Listed below are 10 point defects in crystals that contain silicon together with their change in volume per atom, distance to the site's neighbours, maximum gap near the Fermi level and substitution energy. Each value comes from a calculation with PBE in GPAW.

\begin{tabular}{lrrrrrr}
\hline
crystal & crystal structure & defect & change in volume (\%) & mean distance to neighbours (Å) & max. gap near the Fermi level (eV) & substitution energy (eV) \\
\hline
Si7Ge & P-4m2 & B-doped, −3\% biaxial strain in the (001) plane, cell of 32 atoms & -1.292 & 2.07 & 0.243 & 0.4 \\
SiSnC2 & R3m & Al-doped, cell of 28 atoms & 0.801 & 2.09 & 1.110 & 0.6 \\
Ti2Si3C5 & P3m1 & Sc-doped, cell of 30 atoms & 1.345 & 2.16 & 0.874 & 1.3 \\
SiC & P3m1 & Bi-doped, cell of 40 atoms & 3.253 & 2.16 & 1.649 & 6.2 \\
GeSiC2 & P-4m2 & In-doped, cell of 32 atoms & 2.036 & 2.16 & 1.366 & 2.7 \\
Si5GeSnC5 & R3 & In-doped, cell of 24 atoms & 3.647 & 2.17 & 1.005 & 3.3 \\
Si5Ge & P-3m1 & As-doped, cell of 48 atoms & -0.209 & 2.45 & 0.336 & 0.4 \\
Si4Ge & R3m & Al-doped, cell of 30 atoms & 0.866 & 2.45 & 0.452 & 0.7 \\
Si5Ge3 & Pm & Al-doped, cell of 32 atoms & 0.862 & 2.46 & 0.263 & 0.6 \\
BaNa2Si4 & Ima2 & Sr-doped, cell of 28 atoms & -1.456 & 3.59 & 0.752 & -0.5 \\
\hline
\end{tabular}

In most cases, a higher substitution energy goes together with a larger change in volume per atom. Compare Bi-doped SiC and In-doped Si5GeSnC5: the substitution energy is higher for Bi-doped SiC (6.2 eV as opposed to 3.3 eV), yet the change in volume per atom of Bi-doped SiC is smaller, at 3.253 % against 3.647 %. Of the crystals in the table, Bi-doped SiC has the highest substitution energy, at 6.2 eV, and Sr-doped BaNa2Si4 has the lowest, at −0.5 eV. The 5 crystals that contain carbon have a mean substitution energy of 2.8 eV. For the others, the mean is 0.3 eV.

Each defect is neutral, and the pure elements serve as the source and sink for the atoms exchanged.